# Films that contain silicon: mean nearest-neighbour distance and surface energy

We calculated mean nearest-neighbour distance and surface energy for 8 films that contain silicon. The runs used MACE-MPA-0 in MACE. Results are in the table.

| crystal | crystal structure | film | mean nearest-neighbour distance (Å) | surface energy (J/m²) |
|---|---|---|---|---|
| TiVSi2Ge2(110) | F222 | 8.4 Å | 2.506 | 1.90 |
| Ni2SiGe(100) | P2_1 | 9.2 Å | 2.373 | 0.72 |
| ZrTiSi4(110) | F222 | 6.4 Å | 2.539 | 1.93 |
| SiO2(100) | rutile | 4.2 Å | 1.709 | 0.96 |
| HfSi(10-10) | NiAs type | 12.8 Å | 2.678 | 1.38 |
| CaCu2Si2(100) | I4/mmm | 4.1 Å | 2.475 | 1.08 |
| ZrTiSi2(010) | P2_1/m | 5.5 Å | 2.499 | 1.86 |
| Si2GeC(11-20) | R3m | 5.2 Å | 2.011 | 0.86 |

- The surface energy of ZrTiSi4(110) is the highest in the set (1.93 J/m²). The surface energy of Ni2SiGe(100) is the lowest (0.72 J/m²).
- In most cases, a larger mean nearest-neighbour distance goes with a higher surface energy.
- Ni2SiGe(100) and SiO2(100) do not fit. With 2.373 Å against 1.709 Å, Ni2SiGe(100) has the larger mean nearest-neighbour distance. Its surface energy, 0.72 J/m², is nonetheless lower than that of SiO2(100), 0.96 J/m².
- Compare CaCu2Si2(100) and ZrTiSi2(010). Mean nearest-neighbour distance: 2.475 Å and 2.499 Å, almost equal. Surface energy: 1.08 J/m² and 1.86 J/m², clearly apart.